**Work function and density of states near the Fermi level of single layers**

Take 21 single layers. Their work function and density of states near the Fermi level were worked out with PBE in CP2K 2026.2, and that is what the table shows.

\begin{tabular}{lrr}
\hline
crystal & work function (eV) & DOS within 0.2 eV of the Fermi level (states/eV per atom) \\
\hline
HfTiTe2Se2 & 4.995 & 0.254 \\
TaNbPdSe6 & 5.201 & 0.153 \\
Nb3SnSe2S6 & 5.422 & 0.413 \\
LaI2 & 3.978 & 0.329 \\
TaTe2 & 4.327 & 0.733 \\
Hf3TaSe8 & 5.059 & 0.356 \\
NbVO4 & 7.491 & 0.570 \\
TaNbS4 & 6.128 & 0.770 \\
WSnSe4 & 5.347 & 0.355 \\
CuTe & 4.428 & 0.366 \\
TaSnTe2S2 & 5.148 & 0.349 \\
NiBiSbTe4 & 4.239 & 0.452 \\
TaMoS4 & 5.981 & 0.427 \\
Hf3NbSe8 & 5.229 & 0.382 \\
ScNbTe2Se2 & 5.040 & 0.357 \\
In2SnTe4 & 4.951 & 0.257 \\
YCI & 4.460 & 0.299 \\
MnTe & 4.234 & 0.917 \\
SbI2 & 4.917 & 0.541 \\
NbSnTe4 & 5.136 & 0.378 \\
MgCuO2 & 5.092 & 0.403 \\
\hline
\end{tabular}

NbVO4 comes out with the largest work function in the table, 7.491 eV, while LaI2 has the smallest, 3.978 eV. Sorting by work function leaves the densities of states near the Fermi level scattered, so for this set there is no clear link between them. The mean work function is 5.664 eV for the 7 crystals that contain niobium and 4.797 eV for all the rest. For NiBiSbTe4 and MnTe the work function barely differs (4.239 eV, 4.234 eV), whereas the density of states near the Fermi level clearly does (0.452 states/eV per atom, 0.917 states/eV per atom).